# Crystals with the fluorite structure: Fermi velocity and density of states near the Fermi level

For 10 crystals with the fluorite structure we calculated the Fermi velocity and density of states near the Fermi level with r2SCAN in VASP, and the results are gathered in the table below. These calculations start from structures that had already been relaxed with PBEsol.

| crystal | mean Fermi velocity (×10⁵ m/s) | DOS within 0.2 eV of the Fermi level (states/eV per atom) |
|---|---|---|
| CoAg2 | 9.550 | 0.314 |
| CoSi2 | 7.922 | 0.320 |
| LuH2 | 7.746 | 0.178 |
| CoCu2 | 7.258 | 0.383 |
| NiSi2 | 6.766 | 0.272 |
| LaH2 | 5.472 | 0.294 |
| RhO2 | 4.683 | 0.448 |
| CoRh2 | 3.728 | 0.990 |
| CoRu2 | 3.496 | 1.177 |
| CoMo2 | 3.424 | 1.225 |

Of all the crystals in the table, CoMo2 has the highest density of states near the Fermi level at 1.225 states/eV per atom, while LuH2 has the lowest at 0.178 states/eV per atom. There is a general tendency for the density of states near the Fermi level to be lower in crystals whose Fermi velocity is higher, with some exceptions. The tendency does not hold for CoSi2 and NiSi2. Although the Fermi velocity of CoSi2 is higher (7.922 ×10⁵ m/s against 6.766 ×10⁵ m/s), its density of states near the Fermi level is higher than that of NiSi2 (0.320 states/eV per atom against 0.272 states/eV per atom). The 6 crystals that contain cobalt have a mean density of states near the Fermi level of 0.735 states/eV per atom, while the others average 0.298 states/eV per atom.